### Films that contain thallium: ionisation energy, electron affinity and minimum direct gap

For 7 films that contain thallium, the ionisation energy, electron affinity and minimum direct gap given below were calculated with HSE06@PBE using GPAW. The crystal structures were relaxed beforehand with r2SCAN.

| crystal | crystal structure | film | ionisation energy (eV) | electron affinity (eV) | minimum direct gap (eV) |
|---|---|---|---|---|---|
| TlBS3(010) | P2_1/c | 17.6 Å | 5.3 | 2.62 | 2.959 |
| YTlS2(11-20) | R-3m | 7.9 Å | 5.2 | 2.69 | 2.904 |
| TlS(101) | I4/mcm | 7.7 Å | 5.5 | 3.46 | 2.218 |
| AlInTl2Se4(100) | I-42m | 8.0 Å | 6.4 | 4.72 | 1.721 |
| InTlTe2(101) | I4/mcm | 10.9 Å | 5.2 | 3.81 | 1.715 |
| TlAgTe(010) | Pnma | 7.3 Å | 5.1 | 3.81 | 1.316 |
| GaTlTe2(100) | I4/mcm | 4.2 Å | 5.6 | 4.26 | 1.293 |

Of the crystals listed, AlInTl2Se4(100) has the largest electron affinity (4.72 eV) and TlBS3(010) the smallest electron affinity (2.62 eV). Crystals with a larger minimum direct gap generally have a smaller electron affinity. The tendency does not hold for AlInTl2Se4(100) and TlAgTe(010): the minimum direct gap of AlInTl2Se4(100) is larger (1.721 eV against 1.316 eV), while its electron affinity is larger (4.72 eV against 3.81 eV). Crystals that contain sulfur, 3 in number, average an electron affinity of 2.92 eV, the others 4.15 eV.